Densities of states near the Fermi level for a set of crystals that contain molybdenum

The following table contains calculated values of the densities of states near the Fermi level for 6 crystals that contain molybdenum. The calculations were carried out in VASP 6.6.1 with HSE06. Relaxation of the crystal structures had been carried out with PBEsol in advance. The mean atomic mass is determined by the formula alone and does not come from the calculations.

<table>
<tr><th>crystal</th><th>structure</th><th>mean atomic mass (u)</th><th>DOS within 0.2 eV of the Fermi level (states/eV per atom)</th></tr>
<tr><td>Cu3Mo2</td><td>P4/nmm</td><td>76.51</td><td>0.47</td></tr>
<tr><td>CrMo</td><td>Cmmm</td><td>73.97</td><td>0.45</td></tr>
<tr><td>Re5Mo3</td><td>P4/mmm</td><td>152.36</td><td>0.68</td></tr>
<tr><td>Cr5Mo3</td><td>P4/mmm</td><td>68.48</td><td>0.33</td></tr>
<tr><td>Ru3MoGe4</td><td>R3</td><td>86.21</td><td>0.39</td></tr>
<tr><td>AlMo3</td><td>Fm-3m</td><td>78.71</td><td>0.60</td></tr>
</table>

The highest density of states near the Fermi level in the table is found for Re5Mo3 (0.68 states/eV per atom), the lowest for Cr5Mo3 (0.33 states/eV per atom). Crystals with a higher mean atomic mass mostly have a higher density of states near the Fermi level as well. Ru3MoGe4 and Cu3Mo2 run against this tendency. Although Ru3MoGe4 has the higher mean atomic mass (86.21 u, compared with 76.51 u for Cu3Mo2), its density of states near the Fermi level of 0.39 states/eV per atom is lower than the 0.47 states/eV per atom of Cu3Mo2.